## Computed surface energy and mean nearest-neighbour distance, films with (100) faces

This data set lists the surface energy and mean nearest-neighbour distance of 21 films with (100) faces. All values were calculated with SevenNet-l3i5 in SevenNet 0.13.0.

| crystal | crystal structure | film | surface energy (J/m²) | mean nearest-neighbour distance (Å) |
|---|---|---|---|---|
| Ta6Nb(100) | C2/m | 5.1 Å | 2.2 | 2.7410 |
| Fe2As(100) | P4/nmm | 8.9 Å | 1.0 | 2.3914 |
| MgNb2O6(100) | P-42_1m | 4.8 Å | 0.7 | 1.8778 |
| ThCo2Sn2(100) | P4/nmm | 4.4 Å | 0.9 | 2.4985 |
| In4SeS5(100) | C2 | 4.9 Å | 0.3 | 2.5878 |
| Cu2GeSe3(100) | Imm2 | 6.0 Å | 0.3 | 2.3703 |
| ZrO2(100) | P4_2/nmc | 12.7 Å | 1.1 | 2.0827 |
| Co2NiCu(100) | I4/mmm | 3.4 Å | 1.9 | 2.3542 |
| InAg2BS4(100) | I-4 | 11.1 Å | 0.5 | 2.1466 |
| GeSnO4(100) | P-42_1m | 6.9 Å | 0.9 | 1.9106 |
| Ag2SiSe3(100) | Cmc2_1 | 18.0 Å | 0.1 | 2.3966 |
| GaIn2As2N(100) | I-4m2 | 6.0 Å | 0.6 | 2.3250 |
| CaAg2P2(100) | I4/mmm | 8.4 Å | 0.6 | 2.5071 |
| Pd2SiGe(100) | Pmn2_1 | 5.1 Å | 1.0 | 2.4673 |
| AlSb(100) | I-4m2 | 10.9 Å | 0.4 | 2.8727 |
| HfSi(100) | Pnma | 6.8 Å | 2.3 | 2.5745 |
| W2MoSi6(100) | C2/m | 11.8 Å | 2.4 | 2.5190 |
| ZrHfO4(100) | I-4m2 | 8.0 Å | 0.9 | 2.0094 |
| CaCoAgAs2(100) | I-4m2 | 6.2 Å | 0.5 | 2.4985 |
| Al3SbAs2(100) | Imm2 | 4.1 Å | 0.5 | 2.4929 |
| SiO2(100) | rutile | 8.5 Å | 1.0 | 1.7426 |

The highest surface energy in the table belongs to W2MoSi6(100) (2.4 J/m²), and the lowest to Ag2SiSe3(100) (0.1 J/m²). No consistent link between mean nearest-neighbour distance and surface energy is apparent in these data. Although their mean nearest-neighbour distance is almost identical, 2.3703 Å for Cu2GeSe3(100) and 2.3542 Å for Co2NiCu(100), the two differ markedly in surface energy: 0.3 J/m² against 1.9 J/m². Of the crystals in the table, 3 contain selenium. Their mean surface energy is 0.2 J/m², whereas the others average 1.1 J/m².